Data on crystals of space group Cmm2 that contain carbon: density of states near the Fermi level and formation energy

Calculated with r2SCAN in GPAW, the density of states near the Fermi level and formation energy of 8 crystals of space group Cmm2 that contain carbon are set out below.

```json
[
  {"crystal": "Zr3TaGe2C2", "DOS within 0.2 eV of the Fermi level (states/eV per atom)": 0.44, "formation energy (eV/atom)": -0.19},
  {"crystal": "NbSi3Ge2C2", "DOS within 0.2 eV of the Fermi level (states/eV per atom)": 0.39, "formation energy (eV/atom)": 0.28},
  {"crystal": "Si5GeC2", "DOS within 0.2 eV of the Fermi level (states/eV per atom)": 0.06, "formation energy (eV/atom)": 0.31},
  {"crystal": "TaSi3Ge2C2", "DOS within 0.2 eV of the Fermi level (states/eV per atom)": 0.34, "formation energy (eV/atom)": 0.31},
  {"crystal": "Si3Ge2SnC2", "DOS within 0.2 eV of the Fermi level (states/eV per atom)": 0.20, "formation energy (eV/atom)": 0.40},
  {"crystal": "Ta3Ge2PbC2", "DOS within 0.2 eV of the Fermi level (states/eV per atom)": 0.58, "formation energy (eV/atom)": 0.42},
  {"crystal": "Si3Ge2PbC2", "DOS within 0.2 eV of the Fermi level (states/eV per atom)": 0.26, "formation energy (eV/atom)": 0.46},
  {"crystal": "Mo3Ge2PbC2", "DOS within 0.2 eV of the Fermi level (states/eV per atom)": 0.64, "formation energy (eV/atom)": 0.65}
]
```

There is no evident connection here between formation energy and density of states near the Fermi level. Taking the 3 crystals that contain lead separately gives a mean formation energy of 0.51 eV/atom, while the remaining crystals average 0.22 eV/atom. The values of formation energy span the interval between Zr3TaGe2C2, with -0.19 eV/atom, and Mo3Ge2PbC2, with 0.65 eV/atom.

Not all of the crystals considered here are necessarily obtainable in practice, as calculations of this kind cannot show that. Some are purely hypothetical.